# Calculated band gap, mean nearest-neighbour distance and density of crystals of space group R-3m

For 9 crystals of space group R-3m, the band gap, mean nearest-neighbour distance and density were computed with rev-vdW-DF2. The program used was VASP 6.6.1. The table summarises the results.

| crystal | band gap (eV) | mean nearest-neighbour distance (Å) | density (g/cm³) |
|---|---|---|---|
| PtSe | 0.00 | 2.460 | 11.4 |
| Zr2Hf2C3N | 0.00 | 2.289 | 9.8 |
| Bi2TeS2 | 1.02 | 2.864 | 7.0 |
| InPbS | 0.00 | 2.696 | 6.7 |
| GePbI2F2 | 1.40 | 2.800 | 6.2 |
| GeSe2 | 0.00 | 2.588 | 5.5 |
| GePbI2Br2 | 1.31 | 3.050 | 5.4 |
| ZrO2 | 3.79 | 2.150 | 5.3 |
| GePbI2Cl2 | 1.19 | 2.986 | 5.0 |

As we go down the group in the series GePbI2F2 1.40 eV, GePbI2Cl2 1.19 eV, GePbI2Br2 1.31 eV, the band gap does not follow a steady trend. In most cases, a crystal whose density is higher has a band gap that is smaller. The trend does not hold for Bi2TeS2 and GeSe2. Although the density of Bi2TeS2 is higher (7.0 g/cm³ compared with 5.5 g/cm³), its band gap of 1.02 eV is larger than the 0.00 eV of GeSe2. Compare GePbI2Br2 with ZrO2. With a density of 5.4 g/cm³ and 5.3 g/cm³ respectively, they are very close in this respect, whereas the band gap is 1.31 eV for GePbI2Br2 and 3.79 eV for ZrO2.